# Calculated mean nearest-neighbour distance and energy above the bulk of sheets that contain aluminium

For 8 sheets that contain aluminium, the table reports the mean nearest-neighbour distance and energy above the bulk as calculated with PET-OMat-S+D3(BJ) in UPET 0.3.1.

| crystal | form | mean nearest-neighbour distance (Å) | energy above the bulk (J/m²) |
|---|---|---|---|
| AlOF | 2 layers | 1.85 | 0.379 |
| AlClO | 2 layers | 2.01 | 0.241 |
| Li3AlGa2S6 | 2 layers | 2.32 | 0.362 |
| AlCl3 | single layer | 2.33 | 0.185 |
| AlAgCl4 | 2 layers | 2.38 | 0.224 |
| AlInS3 | single layer | 2.40 | 0.326 |
| Al2TeSe | single layer | 2.55 | 0.275 |
| AlTe | 2 layers | 2.61 | 0.267 |

The energy above the bulk ranges from 0.185 J/m² for AlCl3 to 0.379 J/m² for AlOF. Knowing the mean nearest-neighbour distance of a crystal here says little about its energy above the bulk.

A similar mean nearest-neighbour distance does not mean a similar energy above the bulk: Li3AlGa2S6 has 2.32 Å and 0.362 J/m², AlCl3 has 2.33 Å and 0.185 J/m². A mean energy above the bulk of 0.217 J/m² holds for the 3 crystals that contain chlorine, against 0.322 J/m² for the rest.